# Computed surface energy and work function of films with (001) faces

Listed here are 12 films with (001) faces with their surface energy and work function. These are calculated values, obtained with PBE in CP2K, not measurements.

| crystal | crystal structure | film | surface energy (J/m²) | work function (eV) |
|---|---|---|---|---|
| PdSe2(001) | Pa-3 | 12.4 Å | 0.2 | 4.9 |
| Zn2As3I(001) | C2/c | 15.4 Å | 0.7 | 4.8 |
| RhSe2(001) | Pa-3 | 12.2 Å | 0.4 | 4.7 |
| ScSb(001) | rock salt | 14.7 Å | 0.5 | 4.5 |
| W2MoSi6(001) | C222 | 13.2 Å | 2.0 | 4.4 |
| AlCo(001) | P2_13 | 4.6 Å | 2.0 | 4.3 |
| NbW2(001) | I4/mmm | 14.5 Å | 4.4 | 4.0 |
| Mo(001) | bcc | 7.9 Å | 3.4 | 4.0 |
| HfPtSi(001) | Pnma | 3.8 Å | 2.2 | 3.7 |
| Ti2NbN3(001) | Immm | 9.2 Å | 2.4 | 3.4 |
| HfC(001) | rock salt | 4.6 Å | 1.9 | 3.1 |
| ZrTi4N5(001) | Immm | 15.3 Å | 2.6 | 3.0 |

The work function and the surface energy tend to run in opposite directions here. Where the work function is larger, the surface energy is mostly lower. One exception is NbW2(001). Its work function is larger than that of HfC(001) (4.0 eV against 3.1 eV), yet its surface energy is higher (4.4 J/m² against 1.9 J/m²). Among these crystals the surface energy is highest for NbW2(001) and lowest for PdSe2(001), with values of 4.4 J/m² and 0.2 J/m².